GPAW calculations with r2SCAN gave the band gap and Poisson's ratio of the 12 crystals that contain sulfur tabulated below. Some of these crystals exist only on paper, and calculations of this kind do not show whether all of them can be made.

| crystal | structure | band gap (eV) | Poisson's ratio |
|---|---|---|---|
| MgS | zinc blende | 4.14 | 0.3427 |
| Li2S | P6_3/mmc | 3.61 | 0.2392 |
| Li2Ga2TeS3 | C2 | 3.00 | 0.2862 |
| RbLiS | P6_3/mmc | 2.94 | 0.2137 |
| CdS | wurtzite | 1.61 | 0.3732 |
| Mg3ZnTeSe2S | Amm2 | 1.44 | 0.3292 |
| Zn2InCuS4 | I-42m | 1.21 | 0.3191 |
| ZnCd3Te2SeS | Pm | 0.32 | 0.3422 |
| ScMnS2 | P4/mmm | 0.00 | 0.2848 |
| TlCuS2 | P-4m2 | 0.00 | 0.3471 |
| GeS | rock salt | 0.00 | 0.1936 |
| Sn4Se3S | Pm-3m | 0.00 | 0.2660 |

The highest Poisson's ratio belongs to CdS (0.3732), the lowest Poisson's ratio to GeS (0.1936). Knowing the band gap says little here about the Poisson's ratio. Mean Poisson's ratio: 0.2464 for the 3 crystals that contain lithium, 0.3109 for the rest.